Calculated band gaps of crystals that contain lead

We calculate the band gaps of 11 crystals that contain lead with optB86b-vdW, using VASP 6.6.1, and collect the results in the table below. The crystal structures stem from an earlier relaxation with PBE. The formula fixes the mean atomic mass, so this column is not a calculated result.

```
crystal     structure  mean atomic mass (u)  band gap (eV)
La2AgAu4Pb       R-3m                 172.6           0.00
Pb4SeS3          Cmmm                 125.5           0.40
Ge13Pb3          P3m1                  97.9           0.00
Sn2PbS3         P-3m1                  90.1           0.00
ZrVPb2S6        P-3m1                  74.9           0.00
Si5Sn2Pb           Pm                  73.1           0.00
ZrSnPb2O6      P4/mmm                  72.0           2.36
PbZrO3         I4/mcm                  69.3           2.19
PbTiO3           P4mm                  60.6           1.94
SrTi2PbO6        Pmm2                  48.7           2.20
CaTi2PbO6      P4/mmm                  43.9           1.87
```

The mean atomic mass barely separates Si5Sn2Pb (73.1 u) from ZrSnPb2O6 (72.0 u), while the band gap does: 0.00 eV against 2.36 eV. Sorting by mean atomic mass, we find that the band gap mostly falls as the mean atomic mass rises. A comparison of ZrSnPb2O6 and CaTi2PbO6 runs against this tendency. ZrSnPb2O6 has the higher mean atomic mass of the two (72.0 u against 43.9 u), while its band gap (2.36 eV) is larger than that of CaTi2PbO6 (1.87 eV). A further exception appears for Pb4SeS3 and ZrVPb2S6. Although Pb4SeS3 has the higher mean atomic mass, with 125.5 u against 74.9 u for ZrVPb2S6, the calculation gives Pb4SeS3 a band gap of 0.40 eV, which is larger than the 0.00 eV of ZrVPb2S6. For the 5 crystals that contain oxygen, the mean band gap is 2.11 eV, compared with 0.07 eV for the rest.

The protocol does not test whether every crystal here can be made. Some are known only from calculations.